Calculated density of states near the Fermi level and work function of films that contain aluminium

Given below are density of states near the Fermi level and work function of 9 films that contain aluminium, as calculated with PBE using VASP.

```
crystal,crystal structure,film,DOS within 0.2 eV of the Fermi level (states/eV per atom),work function (eV)
Ba3Al2Si2(010),–,"10 Å, Ba at the surface",0.727,2.7
SrAl2GaSi(11-20),P-3m1,6.3 Å,0.219,3.5
Sc2Al(11-20),P6_3/mmc,9.8 Å,1.248,3.7
ZrAlN2(10-10),P-3m1,7.8 Å,0.282,3.9
Al2Ni(001),Immm,16.0 Å,0.474,4.1
AlNiCu(11-20),P3m1,4.0 Å,0.993,4.4
Al2NiRh(110),P4/mmm,4.2 Å,0.571,4.8
Al2Ni3Cu3(11-20),R-3m,10.2 Å,0.543,4.8
Al3CoNi2(010),Cmmm,18.4 Å,0.571,4.8
```

Averaged over the 5 crystals that contain nickel, the work function is 4.6 eV. Over the remaining crystals it is 3.5 eV. The work function and the density of states near the Fermi level appear unrelated here.